**Table of gap between filled and empty levels and maximum atomic spin moment for point defects in crystals that contain nitrogen**

Using GPAW with r2SCAN, gap between filled and empty levels and maximum atomic spin moment were calculated for 13 point defects in crystals that contain nitrogen. The table gives the results.

```
crystal     crystal structure                                      defect  gap between filled and empty levels (eV)  max. spin moment of an atom (μB)
SiGeN2O                  P2_1                                      25% As                                       1.3                             0.325
Ge3N4                   I-43d                   C-doped, cell of 28 atoms                                       1.6                             0.268
Si5SnN8                    Pm                  Se-doped, cell of 28 atoms                                       0.5                             0.214
Si3Ge2SnN8                 C2                  In-doped, cell of 28 atoms                                       0.3                             0.213
AlN                  wurtzite                                     6.25% C                                       0.9                             0.197
Ge2SiN4                 I-42d            N interstitial, cell of 29 atoms                                       0.8                             0.196
Si2GeN4                    P1  N vacancy (site 8 of 16), cell of 27 atoms                                       1.1                             0.175
Mg2SiGeN4                  Pc                                     12.5% S                                       0.0                             0.153
NaNO2                    Imm2           Na interstitial, cell of 33 atoms                                       0.0                             0.118
AlBN2                     R3m   N vacancy (next to 1 B), cell of 27 atoms                                       1.1                             0.097
Si3Sn3N8                   Pm                  Al-doped, cell of 28 atoms                                       0.0                             0.097
ZnN2O6                   Pa-3                  Ge-doped, cell of 36 atoms                                       0.0                             0.089
ScAlInN3                 P3m1                  Zn-doped, cell of 24 atoms                                       0.0                             0.076
```

In general, gap between filled and empty levels and maximum atomic spin moment go up together here, with a few departures. The N vacancy in AlBN2 and In-doped Si3Ge2SnN8 go against this: the N vacancy in AlBN2 has the larger gap between filled and empty levels (1.1 eV against 0.3 eV), yet its maximum atomic spin moment is smaller, 0.097 μB against 0.213 μB.